**Films that contain palladium: calculated surface energy and density of states near the Fermi level**

Each row of the table below is one of 17 films that contain palladium. The columns give the surface energy and density of states near the Fermi level, which we calculated with PBE in VASP.

```
crystal           crystal structure    film  surface energy (J/m²)  DOS within 0.2 eV of the Fermi level (states/eV per atom)
AuPdSn8(010)                   C222  11.8 Å                    0.3                                                       0.47
InPd2Sb(100)                   Pmma   5.3 Å                    0.5                                                       0.45
NiPdBi2(10-10)                P-3m1  14.7 Å                    0.6                                                       0.75
PdPtSn8(100)                   C222   9.8 Å                    0.7                                                       0.41
In3Pd2(10-10)                 P-3m1  12.0 Å                    1.0                                                       0.40
NiPdGe(001)                  P4/nmm  12.6 Å                    1.0                                                       0.19
AgAu2Pd(11-20)                P-6m2   5.8 Å                    1.0                                                       0.45
Al4AuPd(11-20)                 R-3m   8.5 Å                    1.2                                                       0.44
Pd2SiGe(010)                 Pmn2_1  11.6 Å                    1.2                                                       0.48
TiPdSi2(010)                 Pmc2_1  14.4 Å                    1.3                                                       0.60
ZnPd2(010)                     Pnma   6.3 Å                    1.3                                                       0.37
Ga3Pd7(010)                    C2/m   8.2 Å                    1.4                                                       0.43
Pd2Si(10-10)                  P-62m  17.0 Å                    1.4                                                       0.23
Ni3Pd2PtSi3(010)               Amm2  10.6 Å                    1.7                                                       0.35
Co3PdGe4(100)                  C2/m   5.8 Å                    1.7                                                       0.88
CoPdSi2(010)                 P2_1/m   6.6 Å                    1.7                                                       0.59
Ti3CoPd2Ge3(010)               Amm2  22.9 Å                    1.9                                                       0.78
```

- Of all the crystals, Co3PdGe4(100) had the highest density of states near the Fermi level (0.88 states/eV per atom), while NiPdGe(001) had the lowest (0.19 states/eV per atom).
- Sorting the crystals by surface energy did not put the density of states near the Fermi level in any clear order.
- The mean density of states near the Fermi level was 0.75 states/eV per atom for the 3 crystals that contain cobalt and 0.43 states/eV per atom for all the others.